# Table of density, lattice parameter a and band gap for crystals of space group Fddd

Calculated density, lattice parameter a and band gap for 6 crystals of space group Fddd. Method PBE+D3(BJ), program VASP.

```json
[
  {"crystal": "LiAuO", "density (g/cm³)": 9.7, "a (Å)": 7.60, "band gap (eV)": 0.5},
  {"crystal": "LiH2N", "density (g/cm³)": 1.3, "a (Å)": 6.63, "band gap (eV)": 3.6},
  {"crystal": "Ag2TeO4", "density (g/cm³)": 6.3, "a (Å)": 6.51, "band gap (eV)": 0.0},
  {"crystal": "Na2SO4", "density (g/cm³)": 2.7, "a (Å)": 5.86, "band gap (eV)": 5.2},
  {"crystal": "Ag2SO4", "density (g/cm³)": 5.4, "a (Å)": 5.56, "band gap (eV)": 1.2},
  {"crystal": "CuTeBr", "density (g/cm³)": 5.7, "a (Å)": 4.99, "band gap (eV)": 0.8}
]
```

In most rows a larger band gap goes with a lower density. Counterexample: band gap of LiAuO is larger than that of Ag2TeO4 (0.5 eV, 0.0 eV), yet the density of LiAuO is higher (9.7 g/cm³, 6.3 g/cm³). The largest band gap belongs to Na2SO4 (5.2 eV) and the smallest to Ag2TeO4 (0.0 eV).